For 8 crystals that contain indium, the density, minimum optical phonon frequency and volume per atom given in the table were obtained from optB86b-vdW calculations performed with VASP.

```
crystal     structure  density (g/cm³)  min. optical phonon at Γ (cm⁻¹)  volume per atom (Å³)
Al2GaInN4       P-42m            5.106                              152                 11.97
LiIn            Fd-3m            5.036                              128                 20.07
InC          P6_3/mmc            6.433                               63                 16.37
GaIn2Sb2P       I-4m2            5.275                               40                 30.11
LiIn2Pt       Heusler           10.079                              107                 17.78
GaInS2          P-6m2            4.283                               26                 24.10
LuIn3      Cu3Au type            9.083                               87                 23.74
In2TeSe           R3m            5.544                               33                 32.67
```

Across the table, the volume per atom generally runs opposite to the minimum optical phonon frequency: where the minimum optical phonon frequency is higher, the volume per atom is usually smaller. For LiIn and InC the tendency does not hold. With 128 cm⁻¹, the minimum optical phonon frequency of LiIn is higher than the 63 cm⁻¹ of InC, yet its volume per atom, 20.07 Å³, is larger than 16.37 Å³. The volume per atom ranges from 11.97 Å³ for Al2GaInN4 to 32.67 Å³ for In2TeSe.